This table collects 8 crystals of space group P4/nmm together with their volume per atom and formation energy. The values come from calculations with PBE, run in VASP 6.6.1.

| crystal | volume per atom (Å³) | formation energy (eV/atom) |
|---|---|---|
| BaCaLuAsO6 | 13.11 | −2.583 |
| ZrNiP2 | 14.60 | −0.977 |
| LaNiBN | 13.10 | −0.961 |
| NdCoPdGe2 | 18.06 | −0.661 |
| ErFe2As2 | 15.58 | −0.531 |
| Ti2NiCu | 14.05 | −0.228 |
| TaMo | 16.91 | −0.128 |
| In2Au | 24.18 | −0.066 |

The largest volume per atom belongs to In2Au (24.18 Å³), and the smallest to LaNiBN (13.10 Å³). As a general tendency, the volume per atom is larger where the formation energy is higher. Ti2NiCu and NdCoPdGe2 go against this. With −0.228 eV/atom, Ti2NiCu has the higher formation energy (for NdCoPdGe2 it is −0.661 eV/atom), but the volume per atom of Ti2NiCu, 14.05 Å³, is smaller than that of NdCoPdGe2, 18.06 Å³. On average, the volume per atom is 13.92 Å³ for the 3 crystals that contain nickel and 17.57 Å³ for the remaining ones. Volumes from PBE tend to be a little larger than measured ones, which makes the densities a little too low.